Using the unnamed code with PBEsol+U, we obtained the mean nearest-neighbour distance, minimum direct gap and density of 10 crystals that contain barium, listed in the table below. The mean atomic mass is not a result of the calculations. It follows directly from the formula.

| crystal | mean nearest-neighbour distance (Å) | minimum direct gap (eV) | density (g/cm³) | mean atomic mass (u) |
|---|---|---|---|---|
| Ba2TiPbO6 (P4/mmm) | 2.177 | 0.48 | 7.366 | 63 |
| BaCaTi2O6 (Fm-3m) | 2.123 | 2.31 | 5.085 | 37 |
| Ba2HfTiO6 (P4/mmm) | 2.169 | 2.32 | 7.337 | 60 |
| Ba2ZrTiO6 (P4/mmm) | 2.172 | 2.38 | 6.208 | 51 |
| Ba2ZrSnO6 (P4/mmm) | 2.237 | 2.64 | 6.737 | 58 |
| Ba2TiSnO6 (Fm-3m) | 2.163 | 3.00 | 6.718 | 54 |
| BaCaZr2O6 (Fm-3m) | 2.242 | 3.23 | 5.329 | 46 |
| Ba2ZrHfO6 (P4/mmm) | 2.254 | 3.43 | 7.337 | 64 |
| BaCaHf2O6 (Fm-3m) | 2.229 | 3.61 | 7.497 | 63 |
| Ba2ZrSnO6 (Fm-3m) | 2.242 | 4.21 | 6.753 | 58 |

In most pairs of crystals, the one with the larger mean nearest-neighbour distance also has the larger minimum direct gap. Ba2TiPbO6 and Ba2TiSnO6 go against this tendency. Ba2TiPbO6 has the larger mean nearest-neighbour distance (2.177 Å against 2.163 Å), yet its minimum direct gap, 0.48 eV, is smaller than that of Ba2TiSnO6, 3.00 eV. Each step in BaCaTi2O6 2.123 Å, BaCaZr2O6 2.242 Å, BaCaHf2O6 2.229 Å takes one element one period further down its group, yet the mean nearest-neighbour distance goes up at some steps and down at others.